This entry collects the c-axis product of resistivity and mean free path, density and basal-plane Drude plasma energy of 10 crystals of space group P4/mmm. The values are results of PBE calculations performed with VASP. The values of mean atomic mass are taken from the formula of each crystal and were not calculated.

```
crystal  c-axis product of resistivity and mean free path (×10⁻¹⁶ Ω m²)  mean atomic mass (u)  density (g/cm³)  basal-plane Drude plasma energy (eV)
LiMg                                                               10.1                 15.62            1.286                                 7.037
CoNiSi2                                                            10.6                 43.45            6.558                                 5.500
FePt                                                               10.4                125.46           14.897                                 6.756
Al3Ag                                                              10.3                 47.20            4.674                                10.087
NbRh                                                                5.7                 97.91           10.261                                 7.410
NbIr                                                                6.3                142.56           14.763                                 7.736
CaLa                                                               18.5                 89.49            3.777                                 3.696
TiAl2Rh                                                            15.6                 51.19            5.673                                 5.029
TiNbCN                                                              6.8                 41.70            6.612                                 6.869
VW                                                                  8.7                117.39           13.134                                 6.671
```

- The values of c-axis product of resistivity and mean free path lie between 5.7 ×10⁻¹⁶ Ω m², found for NbRh, and 18.5 ×10⁻¹⁶ Ω m², found for CaLa.
- Taken as a whole, the table shows a lower basal-plane Drude plasma energy for crystals whose c-axis product of resistivity and mean free path is larger.
- An exception is found in Al3Ag and TiNbCN. The c-axis product of resistivity and mean free path of Al3Ag is larger (10.3 ×10⁻¹⁶ Ω m² against 6.8 ×10⁻¹⁶ Ω m²), but its basal-plane Drude plasma energy, at 10.087 eV, is higher than that of TiNbCN, at 6.869 eV.
- The mean c-axis product of resistivity and mean free path is 6.3 ×10⁻¹⁶ Ω m² for the 3 crystals that contain niobium, as against 12.0 ×10⁻¹⁶ Ω m² for the rest of the table.
- A similar c-axis product of resistivity and mean free path, 10.4 ×10⁻¹⁶ Ω m² for FePt and 10.3 ×10⁻¹⁶ Ω m² for Al3Ag, is accompanied here by a distinct difference in basal-plane Drude plasma energy, 6.756 eV as compared with 10.087 eV.